Crystals of three elements: elastic constant C13, Young's modulus and elastic constant C12

Take 11 crystals of three elements. Their elastic constant C13, Young's modulus and elastic constant C12, as listed below, were obtained from MACE-MPA-0 calculations in MACE.

| crystal | C13 (GPa) | Young's modulus (GPa) | C12 (GPa) |
|---|---|---|---|
| CrMoC2 (P4/mmm) | 215.1 | 311 | 268.1 |
| Sc4GaN5 (R-3m) | 86.6 | 326 | 113.5 |
| FeCoPt (I4mm) | 168.2 | 218 | 77.5 |
| FeNi3S8 (R-3) | 66.8 | 167 | 72.4 |
| Mn2ZnAl (P4/mmm) | 113.5 | 186 | 57.2 |
| Fe2PdIr (P4/mmm) | 137.1 | 213 | 51.1 |
| Cu2SeO (P-4m2) | 64.5 | 26 | 49.9 |
| Si3GeSn2 (I-4m2) | 55.5 | 74 | 39.6 |
| La2Al8Fe (P4/mmm) | 35.5 | 140 | 35.4 |
| Mg5ZnS6 (P4/mmm) | 43.4 | 116 | 34.7 |
| CaZrSb2 (R-3m) | 38.8 | 78 | 20.1 |

In the table, Sc4GaN5 has the highest Young's modulus. That value is 326 GPa. At the other end sits Cu2SeO, with 26 GPa. Put the elastic constant C12 next to the Young's modulus. Where the elastic constant C12 is higher, the Young's modulus is mostly higher as well. Compare Cu2SeO with Mg5ZnS6. The elastic constant C12 is 49.9 GPa for Cu2SeO and 34.7 GPa for Mg5ZnS6. The Young's modulus is 26 GPa for Cu2SeO and 116 GPa for Mg5ZnS6. So here the trend breaks, since the Young's modulus of Cu2SeO is lower. One more exception involves FeNi3S8 and Fe2PdIr. On elastic constant C12, FeNi3S8 is ahead with the higher value: 72.4 GPa against 51.1 GPa. On Young's modulus, though, FeNi3S8 comes out lower: 167 GPa against 213 GPa.